What follows is a table of 7 films that contain tellurium together with their electron affinity, ionisation energy and minimum direct gap. The values are not measured but calculated, using PW91 as implemented in SIESTA 5.4.2. The geometries on which these values rest were obtained earlier by relaxation with PBEsol.

```
crystal,crystal structure,film,electron affinity (eV),ionisation energy (eV),minimum direct gap (eV)
PtTeSe(11-20),P3m1,3.9 Å,4.1,4.28,0.739
Ca2Ge2Te3Se3(010),Cm,9.6 Å,3.9,4.76,0.881
Pb5TeSeS3(11-20),R3m,8.6 Å,3.4,4.55,1.210
RbHfAgTe3(010),P2_1/m,4.2 Å,3.6,5.06,1.451
Pb5Te2Se2S(11-20),R3m,4.4 Å,3.2,4.70,1.519
Mg3HgTe3S(11-20),P3m1,8.9 Å,3.4,5.42,2.023
Cd4HgTe5(11-20),R3m,4.6 Å,3.1,5.23,2.120
```

Of the crystals listed, Mg3HgTe3S(11-20) has the highest ionisation energy, 5.42 eV, and PtTeSe(11-20) the lowest, at 4.28 eV. Comparing the minimum direct gap with the ionisation energy, one finds that the two mostly rise together, a larger minimum direct gap going with a higher ionisation energy in most of the table. The tendency does not hold everywhere. Compared with Ca2Ge2Te3Se3(010), Pb5TeSeS3(11-20) has the larger minimum direct gap (1.210 eV against 0.881 eV) but an ionisation energy that is lower, 4.55 eV against 4.76 eV. The 4 crystals that contain selenium have a mean ionisation energy of 4.57 eV, whereas the others average 5.24 eV.